The values in the table below are the volume per atom, Poisson's ratio and Young's modulus of 11 crystals that contain arsenic, calculated with SevenNet-0 using SevenNet 0.13.0.

| crystal | structure | volume per atom (Å³) | Poisson's ratio | Young's modulus (GPa) |
|---|---|---|---|---|
| Ca3GeAs | Pm-3m | 33.6 | 0.291 | 39.3 |
| LaAs | rock salt | 29.5 | 0.315 | 69.6 |
| In2AsP | Pmm2 | 27.9 | 0.302 | 58.4 |
| GaInAsP | I2_12_12_1 | 24.8 | 0.313 | 66.1 |
| Ga5InAs6 | R3 | 24.7 | 0.304 | 63.6 |
| LuAsS4 | I4_1/amd | 24.6 | 0.331 | 42.0 |
| Ga4SbAsP2 | P-42m | 23.3 | 0.316 | 67.3 |
| Ga4As3P | Amm2 | 22.9 | 0.305 | 74.5 |
| Al5BAs6 | Pmm2 | 21.8 | 0.294 | 87.5 |
| Al4AsP3 | Pm-3m | 16.9 | 0.280 | 148.3 |
| B2AsP | P-4m2 | 12.8 | 0.320 | 157.1 |

The Young's modulus tends to move opposite to the volume per atom, in the sense that crystals whose volume per atom is larger mostly have a lower Young's modulus. Not every pair fits, though. LaAs has a volume per atom of 29.5 Å³ and LuAsS4 one of 24.6 Å³, so LaAs is the one with the larger volume per atom, and still its Young's modulus of 69.6 GPa is higher than the 42.0 GPa of LuAsS4. B2AsP comes out with the highest Young's modulus in the table (157.1 GPa), and Ca3GeAs with the lowest Young's modulus (39.3 GPa).